# Table of band gaps for crystals of three elements

The values in the table are computed ones: the band gaps of 10 crystals of three elements, from revPBE+D3(BJ) runs in Quantum ESPRESSO 7.5. The crystal structures were relaxed beforehand with r2SCAN, a different method from the one used for these values. The mean atomic mass is included for reference and is simply worked out from the formula of each crystal.

```
crystal   structure  mean atomic mass (u)  band gap (eV)
MgZnO2           Pm                    30            1.9
CaGe2O5         P-1                    33            2.9
Sr2SnO4      I4/mmm                    51            3.0
Al2CuAg        P3m1                    56            0.0
RbAgO        I4/mmm                    70            1.6
NaSrIn2     Heusler                    85            0.0
Al3InSb4      P-43m                    85            0.9
InCu2Ag          Pm                    87            0.0
Ga3InSb4      P-43m                   101            0.0
Cd5Te4S         R3m                   110            0.4
```

If you compare two crystals from the table, the one with the larger band gap usually has the lower mean atomic mass. An example that breaks the trend is Al3InSb4, which has a larger band gap than Al2CuAg (0.9 eV and 0.0 eV) but a mean atomic mass that is higher (85 u and 56 u). The 4 crystals that contain oxygen have a mean band gap of 2.4 eV, the others one of 0.2 eV.